### Calculated values of longitudinal speeds of sound for crystals that contain tantalum

Calculations with rev-vdW-DF2 in CP2K 2026.2 gave the longitudinal speeds of sound of 14 crystals that contain tantalum, which are listed in the table. Mean atomic masses were taken from the chemical formulas, not from the calculations.

```
crystal         structure  mean atomic mass (u)  longitudinal speed of sound (km/s)
ZrTaC2               R-3m                 74.05                                7.34
TaB2               P6/mmm                 67.52                                6.80
TaC             rock salt                 96.48                                6.64
HfTaC2             P4/mmm                 95.87                                6.54
SrTaO3   cubic perovskite                 63.31                                6.21
TaNbN              P4/nmm                 95.95                                5.81
TaW2Mo              F-43m                161.15                                5.16
TaNbW2              F-43m                160.38                                4.71
TaPd3          Cu3Au type                125.05                                4.67
TaW             CsCl type                182.39                                4.48
TaW                  Cmmm                182.39                                4.45
HfTaGe2            P4/mmm                126.17                                4.40
Ta3Nb               Fm-3m                158.94                                4.30
Ta3InC              Pm-3m                133.94                                3.88
```

The longitudinal speed of sound was highest for ZrTaC2, with 7.34 km/s, and lowest for Ta3InC, with 3.88 km/s. Where the mean atomic mass was higher, the longitudinal speed of sound was usually lower. An exception appeared between TaW2Mo and HfTaGe2. The mean atomic mass was 161.15 u for TaW2Mo and 126.17 u for HfTaGe2, but the longitudinal speed of sound was 5.16 km/s and 4.40 km/s, so the longitudinal speed of sound of TaW2Mo was higher. The mean longitudinal speed of sound was 6.10 km/s for the 4 crystals that contain carbon and 5.10 km/s for all other entries.